Crystals that contain gallium: computed volume per atom, transverse speed of sound and Young's modulus

Each row is one of 16 crystals that contain gallium. The columns hold the volume per atom, transverse speed of sound and Young's modulus. We calculated them in VASP with PBEsol.

| crystal | structure | volume per atom (Å³) | transverse speed of sound (km/s) | Young's modulus (GPa) |
|---|---|---|---|---|
| Ga2Ru | Fddd | 13.9 | 3.211 | 251.3 |
| Ga3In2As5 | Cm | 24.8 | 2.525 | 87.9 |
| Al2Ga2Sb3P | Pm | 26.6 | 2.605 | 79.2 |
| Al3GaSb3P | Cm | 26.7 | 2.757 | 82.0 |
| AlGa3P4 | P-4m2 | 20.2 | 3.719 | 127.9 |
| Ga3InP4 | P-43m | 21.3 | 3.242 | 115.0 |
| Ga2CdSiAs4 | I-42m | 23.2 | 2.697 | 95.4 |
| GaBiSO6 | P312 | 11.3 | 3.284 | 188.1 |
| Ga4SeS3 | Pm | 22.8 | 1.729 | 31.3 |
| AlGaIn2Sb4 | Pmm2 | 31.7 | 2.097 | 60.4 |
| AlGa2N3 | P-3m1 | 9.0 | 5.154 | 412.7 |
| Ga12Mo | Im-3 | 16.5 | 2.494 | 114.3 |
| Ga5InN6 | P4/mmm | 10.0 | 4.196 | 329.4 |
| ScGa3N4 | Cm | 12.1 | 3.738 | 195.2 |
| GaCu6Sb | Pmm2 | 13.1 | 2.280 | 126.5 |
| Al3Ga2As3P2 | Cm | 21.8 | 3.363 | 110.3 |

- Crystals with a higher Young's modulus tend to have a smaller volume per atom.
- Compare Al3GaSb3P with Ga4SeS3. The Young's modulus is 82.0 GPa for Al3GaSb3P and 31.3 GPa for Ga4SeS3. By the tendency, you would expect the opposite of what we find: the volume per atom of Al3GaSb3P is larger, 26.7 Å³ against 22.8 Å³.
- Among the crystals that contain nitrogen, 3 in all, the mean volume per atom is 10.4 Å³. Among the others it is 21.1 Å³.